## Computed values of work function and mean nearest-neighbour distance for films that contain titanium

Calculations with PBE in VASP were carried out for 16 films that contain titanium, and the resulting work function and mean nearest-neighbour distance are tabulated below.

```
crystal          crystal structure                     film  work function (eV)  mean nearest-neighbour distance (Å)
Ti2Cd(110)                  I4/mmm                    8.1 Å                3.81                               2.8006
TiNb2Mo(010)                     –   9 Å, Ti at the surface                4.46                               2.7579
YTiSi(100)                  P4/nmm                   10.1 Å                3.52                               2.7388
TiAl3(100)                  I4/mmm                    9.6 Å                4.33                               2.7218
HfTiGe2(010)                  Amm2                    5.8 Å                4.04                               2.6791
TiAgPd2(100)                  Pmmn                    9.2 Å                4.60                               2.6371
Ti2RuRe(110)               Heusler                    6.6 Å                4.69                               2.6343
TiMo(100)                     Cmmm                    7.9 Å                3.63                               2.6002
ZrTiPt2Si2(100)             Pmn2_1                    3.9 Å                4.31                               2.5487
Ti2SiGe(110)                     –   7 Å, Ge at the surface                4.55                               2.5194
TiTaSi2(11-20)                R-3m                    7.2 Å                4.52                               2.5133
TiNi(100)                     Cmcm                    5.6 Å                3.13                               2.4686
TiNiSi(001)                 P4/nmm                   18.6 Å                3.47                               2.4442
TiNi4Si2Ge(001)                  –  12 Å, Ti at the surface                3.83                               2.3142
Ti2NbN3(010)                  Immm                    4.3 Å                2.81                               2.1092
TiIrO4(010)                   Cmmm                    6.5 Å                6.06                               1.9215
```

The largest work function in the table is found for TiIrO4(010), at 6.06 eV, and the smallest work function for Ti2NbN3(010), at 2.81 eV. When the mean nearest-neighbour distance is compared with the work function, no consistent pattern is found for these crystals. The table may be divided into the 3 crystals that contain nickel and the others. The mean work function is 3.48 eV in the first group and 4.26 eV in the second.